Crystals that contain carbon: mean nearest-neighbour distance and density

For 18 crystals that contain carbon, the mean nearest-neighbour distance and density were calculated with WC using Quantum ESPRESSO. The results are given in the table. The column of mean atomic masses follows from the formulas and requires no calculation of the crystals.

```json
[
  {"crystal": "LaNi2B2C", "structure": "I4/mmm", "mean nearest-neighbour distance (Å)": 1.888, "density (g/cm³)": 7.0, "mean atomic mass (u)": 48.3},
  {"crystal": "TaNbMo2C2", "structure": "P3m1", "mean nearest-neighbour distance (Å)": 2.132, "density (g/cm³)": 10.4, "mean atomic mass (u)": 81.6},
  {"crystal": "Ti3AlC", "structure": "Pm-3m", "mean nearest-neighbour distance (Å)": 2.244, "density (g/cm³)": 4.3, "mean atomic mass (u)": 36.5},
  {"crystal": "Ti2AlC", "structure": "P6_3/mmc", "mean nearest-neighbour distance (Å)": 2.289, "density (g/cm³)": 4.1, "mean atomic mass (u)": 33.7},
  {"crystal": "NaBC", "structure": "P6_3/mmc", "mean nearest-neighbour distance (Å)": 1.961, "density (g/cm³)": 2.7, "mean atomic mass (u)": 15.3},
  {"crystal": "Ta2V2CN", "structure": "P3m1", "mean nearest-neighbour distance (Å)": 2.068, "density (g/cm³)": 11.2, "mean atomic mass (u)": 81.6},
  {"crystal": "ZrSiC2", "structure": "P6_3mc", "mean nearest-neighbour distance (Å)": 1.974, "density (g/cm³)": 4.5, "mean atomic mass (u)": 35.8},
  {"crystal": "TaC", "structure": "rock salt", "mean nearest-neighbour distance (Å)": 2.225, "density (g/cm³)": 14.6, "mean atomic mass (u)": 96.5},
  {"crystal": "TiC", "structure": "rock salt", "mean nearest-neighbour distance (Å)": 2.150, "density (g/cm³)": 5.0, "mean atomic mass (u)": 29.9},
  {"crystal": "MoC", "structure": "WC type", "mean nearest-neighbour distance (Å)": 2.185, "density (g/cm³)": 8.8, "mean atomic mass (u)": 54.0},
  {"crystal": "WMoSiC", "structure": "P3m1", "mean nearest-neighbour distance (Å)": 2.284, "density (g/cm³)": 10.7, "mean atomic mass (u)": 80.0},
  {"crystal": "LaNiC2", "structure": "Amm2", "mean nearest-neighbour distance (Å)": 1.865, "density (g/cm³)": 6.8, "mean atomic mass (u)": 55.4},
  {"crystal": "ZrWC", "structure": "P3m1", "mean nearest-neighbour distance (Å)": 2.184, "density (g/cm³)": 11.2, "mean atomic mass (u)": 95.7},
  {"crystal": "Ti2Ta2CN", "structure": "P3m1", "mean nearest-neighbour distance (Å)": 2.125, "density (g/cm³)": 10.3, "mean atomic mass (u)": 80.6},
  {"crystal": "Zr2Ta2CN", "structure": "P3m1", "mean nearest-neighbour distance (Å)": 2.209, "density (g/cm³)": 10.7, "mean atomic mass (u)": 95.1},
  {"crystal": "Ta2Nb2CN", "structure": "P3m1", "mean nearest-neighbour distance (Å)": 2.169, "density (g/cm³)": 11.7, "mean atomic mass (u)": 95.6},
  {"crystal": "HfNbMo2C2", "structure": "P3m1", "mean nearest-neighbour distance (Å)": 2.151, "density (g/cm³)": 10.0, "mean atomic mass (u)": 81.2},
  {"crystal": "CuCSN", "structure": "P6_3mc", "mean nearest-neighbour distance (Å)": 1.471, "density (g/cm³)": 3.0, "mean atomic mass (u)": 30.4}
]
```

Crystals with a higher mean atomic mass tend to have a higher density, although not without exception. Although the mean atomic mass of Ti3AlC (36.5 u) is higher than that of TiC (29.9 u), the density of Ti3AlC (4.3 g/cm³) is lower than that of TiC (5.0 g/cm³). Since density is mean atomic mass over volume per atom, Ti3AlC is less dense than TiC despite its heavier atoms: they take up more room (14.24 Å³ against 9.94 Å³). With 14.6 g/cm³, the density of TaC is the highest in the set. With 2.7 g/cm³, that of NaBC is the lowest. Grouping the table by whether the crystals contain tantalum gives a mean density of 11.5 g/cm³ for those 6 crystals and 6.5 g/cm³ for the others.

Synthesizability is not addressed by calculations of this type, and some of these crystals are hypothetical.